Fermi velocity and density of states near the Fermi level of crystals of space group I4/mmm

I calculated the Fermi velocity and density of states near the Fermi level of 11 crystals of space group I4/mmm with LDA, using CP2K 2026.2, and collect the results in the table below. Before these calculations, I had relaxed all structures with r2SCAN. Unlike the other columns, the mean atomic mass is not a result of the calculations but is fixed by the formula.

| crystal | mean atomic mass (u) | mean Fermi velocity (×10⁵ m/s) | DOS within 0.2 eV of the Fermi level (states/eV per atom) |
|---|---|---|---|
| Zr3In | 97.1 | 3.099 | 0.94 |
| Cr2Al | 43.7 | 2.725 | 0.86 |
| Zr3Ag | 95.4 | 2.852 | 1.17 |
| YC2 | 37.6 | 9.374 | 0.26 |
| Zr2Cu | 82.0 | 3.957 | 0.64 |
| In | 114.8 | 14.738 | 0.44 |
| MgZr3 | 74.5 | 2.523 | 0.81 |
| Zr3Sn | 98.1 | 3.110 | 1.07 |
| Mn2Al | 45.6 | 2.074 | 0.96 |
| V2In | 72.2 | 3.369 | 0.73 |
| LaC2 | 54.3 | 8.311 | 0.31 |

I find the highest density of states near the Fermi level for Zr3Ag (1.17 states/eV per atom) and the lowest density of states near the Fermi level for YC2 (0.26 states/eV per atom). As a rule, though not without exception, a crystal with a higher density of states near the Fermi level has a lower Fermi velocity here. The trend breaks down for Zr3Sn relative to MgZr3. Its density of states near the Fermi level is higher, at 1.07 states/eV per atom against 0.81 states/eV per atom, but its Fermi velocity is higher, at 3.110 ×10⁵ m/s against 2.523 ×10⁵ m/s.